r2SCAN calculations in VASP 6.6.1 supply the defect formation energy, maximum shift of a host atom and density of states near the Fermi level for the 8 point defects in crystals that contain ruthenium of this table.

```
crystal      crystal structure                                                             defect  defect formation energy (eV)  max. shift of a host atom (Å)  DOS within 0.4 eV of the Fermi level (states/eV per atom)
TaRu3               Cu3Au type                                       Ru vacancy, cell of 31 atoms                          2.19                           0.03                                                      1.042
TaCo2Ru                 P4/mmm                                       Co vacancy, cell of 31 atoms                          2.06                           0.08                                                      0.997
Ni3PdRu4Si4                 Pm  Pd-on-Si antisite (next to 2 Ni, 2 Pd and 5 Ru), cell of 24 atoms                          2.83                           0.28                                                      0.763
YRu2Si2                 I4/mmm                                  Ru interstitial, cell of 26 atoms                          2.90                           0.59                                                      0.465
ZrRuP                    P-62m         Ru-on-P antisite (next to 6 Ru and 3 Zr), cell of 27 atoms                          2.09                           0.16                                                      0.459
TiRu                 CsCl type                                Ti-on-Ru antisite, cell of 32 atoms                          3.92                           0.03                                                      0.442
NbAlRu2                Heusler                                       Nb vacancy, cell of 31 atoms                          5.13                           0.04                                                      0.411
Al8Cu3Ru                  C222                  Ru-on-Cu antisite (site 1 of 3), cell of 36 atoms                         −0.03                           0.05                                                      0.369
```

No clear link between the defect formation energy and the maximum shift of a host atom appears in these data. The defects carry no charge, and the energies assume exchange of atoms with the pure elements.